Table of density of states near the Fermi level and lattice parameter a for crystals of space group P3m1 that contain carbon

The values in this table are density of states near the Fermi level and lattice parameter a for 10 crystals of space group P3m1 that contain carbon, calculated in VASP at the rev-vdW-DF2 level.

| crystal | DOS within 0.2 eV of the Fermi level (states/eV per atom) | a (Å) |
|---|---|---|
| Si3SnPbC3 | 0.2 | 3.14 |
| Si3GeSn2C4 | 0.2 | 3.17 |
| GePb2C | 0.5 | 3.42 |
| V2Si3Sn2C3 | 0.7 | 3.14 |
| Nb2Mo2P3C | 0.3 | 3.17 |
| Zr2Ge2SnC | 0.6 | 3.30 |
| Nb2Mo2As3C | 0.4 | 3.21 |
| TaSiSnC | 0.8 | 3.17 |
| Si3Sn2C | 0.1 | 3.89 |
| Si3Sn2Pb2C3 | 0.3 | 3.24 |

V2Si3Sn2C3 and Nb2Mo2P3C almost match in lattice parameter a (3.14 Å, 3.17 Å), and still the density of states near the Fermi level separates them clearly (0.7 states/eV per atom, 0.3 states/eV per atom). The lattice parameter a does not say much about the density of states near the Fermi level here. The two do not follow any clear pattern. These calculations do not show which of the crystals can be made in practice, and some are known only on paper.